Crystals of space group I-42m that contain selenium and their calculated lattice parameter c, density and volume per atom

For 6 crystals of space group I-42m that contain selenium, the lattice parameter c, density and volume per atom given below were calculated at the SevenNet-0+D3(BJ) level using SevenNet 0.13.0.

| crystal | c (Å) | density (g/cm³) | volume per atom (Å³) |
|---|---|---|---|
| ZrHf2SnSe8 | 13.2497 | 7.09 | 23.38 |
| Zr3HfSe8 | 13.1161 | 6.49 | 23.11 |
| Zr2HfTiSe8 | 13.1379 | 6.35 | 22.69 |
| ZnCu2GeSe4 | 11.1068 | 5.58 | 21.62 |
| Mg2GaAgSe4 | 11.2623 | 4.44 | 25.35 |
| Li3PSe4 | 10.1252 | 3.46 | 22.06 |

In general, the density is higher where the lattice parameter c is larger, although the trend is not strict. The tendency does not hold for Zr2HfTiSe8 and Zr3HfSe8. Although Zr2HfTiSe8 has a larger lattice parameter c (13.1379 Å, against 13.1161 Å for Zr3HfSe8), its density of 6.35 g/cm³ is lower than the 6.49 g/cm³ of Zr3HfSe8.